## The lattice parameter a, density and density of states near the Fermi level of crystals of space group F-43m

In the following table I have gathered the lattice parameter a, density and density of states near the Fermi level of 10 crystals of space group F-43m, which were obtained from AM05 calculations carried out in VASP. Unlike the other columns, the mean atomic mass was not calculated but taken from the formula of each crystal.

```
crystal    a (Å)  mean atomic mass (u)  density (g/cm³)  DOS within 0.2 eV of the Fermi level (states/eV per atom)
Fe2CoSi   5.5225                 49.68             7.84                                                        0.4
Mg4GaRe   7.5520                 58.86             5.45                                                        0.9
GaFe2Co   5.6300                 60.09             8.95                                                        0.8
Fe2CoGe   5.6210                 60.81             9.10                                                        0.5
CoNi2Ru   5.6566                 69.35            10.18                                                        1.8
CoNi2Pd   5.7145                 70.68            10.06                                                        1.5
TiAlCuIr  6.0341                 82.65            10.00                                                        0.8
TaRuWMo   6.2637                140.45            15.18                                                        0.8
ZrGaIr4   7.2821                154.97            15.99                                                        1.0
ZrAgIr4   7.2901                161.33            16.59                                                        1.1
```

At 16.59 g/cm³, the density of ZrAgIr4 is the highest in the table, whereas Mg4GaRe has the lowest density, with 5.45 g/cm³. Crystals with a higher density tend to have a higher mean atomic mass as well, although this is a general tendency and not a strict rule. Not all crystals fit this pattern, as the case of CoNi2Ru and TiAlCuIr shows: the density of CoNi2Ru is higher (10.18 g/cm³ against 10.00 g/cm³), while its mean atomic mass is lower (69.35 u against 82.65 u). A mean density of 14.19 g/cm³ is found for the 3 crystals that contain iridium, against 9.54 g/cm³ for all the others.